Here 16 crystals that contain tellurium are listed with density of states near the Fermi level and volume per atom. These values were calculated in VASP with r2SCAN+D3(BJ).

| crystal | structure | DOS within 0.2 eV of the Fermi level (states/eV per atom) | volume per atom (Å³) |
|---|---|---|---|
| Nb2TeSe2S | P3m1 | 1.0 | 22.6 |
| TaWTe2S2 | P-6m2 | 0.6 | 22.2 |
| PtTeSe | P6_3mc | 0.5 | 23.2 |
| NbWTe2Se2 | P3m1 | 0.5 | 23.8 |
| ZrNbTe2S2 | P2/m | 0.5 | 24.6 |
| Sn2TeSe3 | P3m1 | 0.5 | 26.9 |
| TaMoTe2Se2 | P3m1 | 0.5 | 23.8 |
| NbPt2Te3Se3 | P3m1 | 0.4 | 24.0 |
| PtTe | R-3m | 0.4 | 22.8 |
| PtTe2 | CdI2 type | 0.4 | 24.8 |
| Ti3TeSe5 | P3m1 | 0.3 | 22.7 |
| In2Te3 | R-3m | 0.2 | 30.9 |
| SnTeS | P3m1 | 0.2 | 27.3 |
| In4Te3S3 | C2/m | 0.1 | 27.8 |
| GaSbTeSe2 | Cm | 0.1 | 26.2 |
| As4Te3 | R-3m | 0.1 | 25.5 |

A higher density of states near the Fermi level mostly goes with a smaller volume per atom. This is a tendency, not a strict rule. Compare ZrNbTe2S2 with Ti3TeSe5. The density of states near the Fermi level of ZrNbTe2S2 is higher: 0.5 states/eV per atom against 0.3 states/eV per atom. The volume per atom of ZrNbTe2S2 is larger: 24.6 Å³ against 22.7 Å³.

Whether these crystals can all be made is not shown by such calculations. Some are purely hypothetical.